For 18 crystals of space group R3m, the table gives the mean nearest-neighbour distances as calculated with rev-vdW-DF2. The calculations were run in VASP 6.6.1. The mean atomic mass in the table is not a result of the calculations. It follows directly from the chemical formula.

| crystal | mean nearest-neighbour distance (Å) | mean atomic mass (u) |
|---|---|---|
| GaAlN2 | 1.91 | 31 |
| SiSnC2 | 1.82 | 43 |
| Ge2Sn3C9 | 1.82 | 44 |
| ZnGa2S4 | 2.32 | 48 |
| MgSnS3 | 2.53 | 48 |
| Zn2In2S5 | 2.40 | 58 |
| Ge4Se3S | 2.59 | 70 |
| ZnSnSeS | 2.50 | 74 |
| GaAuO2 | 1.97 | 75 |
| BaSnPCl | 2.94 | 81 |
| PtSiSnC | 2.12 | 88 |
| MgPbSe2 | 2.67 | 97 |
| ZnSnTeSe | 2.72 | 98 |
| ZrTeSe | 2.78 | 99 |
| BiSb3Se6 | 2.87 | 105 |
| GeBi2Te2S2 | 2.86 | 116 |
| Sn2Sb2Te5 | 3.03 | 124 |
| SnBiSbTe4 | 3.10 | 137 |

- Across most of the table, the crystals with a larger mean nearest-neighbour distance are also the ones with a higher mean atomic mass.
- One exception is MgSnS3 compared with GaAuO2: its mean nearest-neighbour distance is larger, 2.53 Å against 1.97 Å, but its mean atomic mass of 48 u is lower than the 75 u of GaAuO2.
- Another case that does not follow the tendency is Ge4Se3S compared with PtSiSnC. With 2.59 Å, Ge4Se3S has the larger mean nearest-neighbour distance of the two, against 2.12 Å for PtSiSnC, but its mean atomic mass of 70 u is lower than the 88 u found for PtSiSnC.